Using the unnamed code with LDA, we calculated the ionisation energy and mean nearest-neighbour distance of 15 films with (110) faces. The table summarizes the values.

```json
[
  {"crystal": "TiO2(110)", "crystal structure": "rutile", "film": "12.9 Å", "ionisation energy (eV)": 7.7, "mean nearest-neighbour distance (Å)": 1.85},
  {"crystal": "MgV2O6(110)", "crystal structure": "C2/m", "film": "9.6 Å", "ionisation energy (eV)": 7.6, "mean nearest-neighbour distance (Å)": 1.73},
  {"crystal": "Li2SiO3(110)", "crystal structure": "Cmc2_1", "film": "13.7 Å", "ionisation energy (eV)": 7.1, "mean nearest-neighbour distance (Å)": 1.68},
  {"crystal": "CaF2(110)", "crystal structure": "fluorite", "film": "15.1 Å", "ionisation energy (eV)": 7.0, "mean nearest-neighbour distance (Å)": 2.27},
  {"crystal": "SiS2(110)", "crystal structure": "I-42d", "film": "17.1 Å", "ionisation energy (eV)": 6.8, "mean nearest-neighbour distance (Å)": 2.10},
  {"crystal": "BN(110)", "crystal structure": "zinc blende", "film": "3.8 Å", "ionisation energy (eV)": 6.5, "mean nearest-neighbour distance (Å)": 1.47},
  {"crystal": "AlN(110)", "crystal structure": "zinc blende", "film": "18.5 Å", "ionisation energy (eV)": 5.9, "mean nearest-neighbour distance (Å)": 1.86},
  {"crystal": "AlAgTe2(110)", "crystal structure": "I-42d", "film": "8.8 Å", "ionisation energy (eV)": 5.5, "mean nearest-neighbour distance (Å)": 2.60},
  {"crystal": "Ga2SbP(110)", "crystal structure": "–", "film": "9 Å, P at the surface", "ionisation energy (eV)": 5.0, "mean nearest-neighbour distance (Å)": 2.43},
  {"crystal": "Ga2SbAs(110)", "crystal structure": "–", "film": "9 Å, As at the surface", "ionisation energy (eV)": 4.9, "mean nearest-neighbour distance (Å)": 2.50},
  {"crystal": "PbTe(110)", "crystal structure": "rock salt", "film": "9.0 Å", "ionisation energy (eV)": 4.9, "mean nearest-neighbour distance (Å)": 3.01},
  {"crystal": "In3Sb2P(110)", "crystal structure": "–", "film": "14 Å, P at the surface", "ionisation energy (eV)": 4.9, "mean nearest-neighbour distance (Å)": 2.67},
  {"crystal": "In3Sb2As(110)", "crystal structure": "–", "film": "14 Å, As at the surface", "ionisation energy (eV)": 4.8, "mean nearest-neighbour distance (Å)": 2.71},
  {"crystal": "InSb(110)", "crystal structure": "zinc blende", "film": "13.7 Å", "ionisation energy (eV)": 4.7, "mean nearest-neighbour distance (Å)": 2.78},
  {"crystal": "GaSb(110)", "crystal structure": "zinc blende", "film": "17.1 Å", "ionisation energy (eV)": 4.6, "mean nearest-neighbour distance (Å)": 2.61}
]
```

The highest ionisation energy in the table belongs to TiO2(110) (7.7 eV), and the lowest belongs to GaSb(110) (4.6 eV). The ionisation energy and the mean nearest-neighbour distance mostly move in opposite directions. A crystal with a higher ionisation energy usually has a smaller mean nearest-neighbour distance. Comparing PbTe(110) with GaSb(110) shows an exception. The ionisation energy of PbTe(110) is higher (4.9 eV against 4.6 eV), while its mean nearest-neighbour distance is larger (3.01 Å against 2.61 Å). Splitting the table by whether the crystals contain oxygen gives 3 crystals with a mean ionisation energy of 7.5 eV, and a mean of 5.5 eV for the rest.